### A table of computed maximum shift of a host atom and outward shift of the neighbours for scandium vacancies in crystals that contain oxygen

We report the maximum shift of a host atom and outward shift of the neighbours of 17 scandium vacancies in crystals that contain oxygen. All values were computed with PET-OMat-S in UPET.

| crystal | crystal structure | defect | max. shift of a host atom (Å) | mean outward shift of neighbours (Å) |
|---|---|---|---|---|
| Sc2ZnGeO6 | R3 | Sc vacancy (site 2 of 2), cell of 39 atoms | 1.480 | 0.1 |
| ScCuTeO | Pmm2 | Sc vacancy, cell of 31 atoms | 1.099 | 0.2 |
| YSc3O6 | R3 | Sc vacancy (site 1 of 3), cell of 39 atoms | 0.393 | 0.3 |
| ScAlGa2O6 | R3 | Sc vacancy, cell of 39 atoms | 0.377 | 0.1 |
| ScZnInO4 | R3m | Sc vacancy, cell of 27 atoms | 0.362 | 0.2 |
| ScGaO3 | R3c | Sc vacancy, cell of 39 atoms | 0.357 | 0.2 |
| Sc2Sn2O7 | Fd-3m | Sc vacancy, cell of 43 atoms | 0.357 | 0.2 |
| ScAl2BiO6 | R3 | Sc vacancy, cell of 39 atoms | 0.313 | 0.2 |
| Sc4CCl4O | – | Sc vacancy (next to 1 C, 3 Cl and 2 O), sheet, cell of 19 atoms | 0.254 | 0.1 |
| YScO3 | R3c | Sc vacancy, cell of 29 atoms | 0.241 | 0.2 |
| Sc2AlGaO6 | R3 | Sc vacancy (site 1 of 2), cell of 39 atoms | 0.235 | 0.2 |
| LaScO3 | Pnma | Sc vacancy, cell of 39 atoms | 0.232 | 0.1 |
| Sc2GaInO6 | R3 | Sc vacancy (site 1 of 2), cell of 39 atoms | 0.231 | 0.2 |
| ScAl2GaO6 | R3 | Sc vacancy, cell of 39 atoms | 0.229 | 0.2 |
| ScInCu2O4 | P-3m1 | Sc vacancy, cell of 31 atoms | 0.221 | 0.2 |
| Sc2SeO2 | I4/mmm | Sc vacancy, cell of 44 atoms | 0.155 | 0.2 |
| ScGaCu2O4 | P-3m1 | Sc vacancy, cell of 31 atoms | 0.154 | 0.2 |

The maximum shift of a host atom reaches its maximum of 1.480 Å for the Sc vacancy in Sc2ZnGeO6. Its minimum, 0.154 Å, belongs to the Sc vacancy in ScGaCu2O4. We find no clear trend between the maximum shift of a host atom and the outward shift of the neighbours.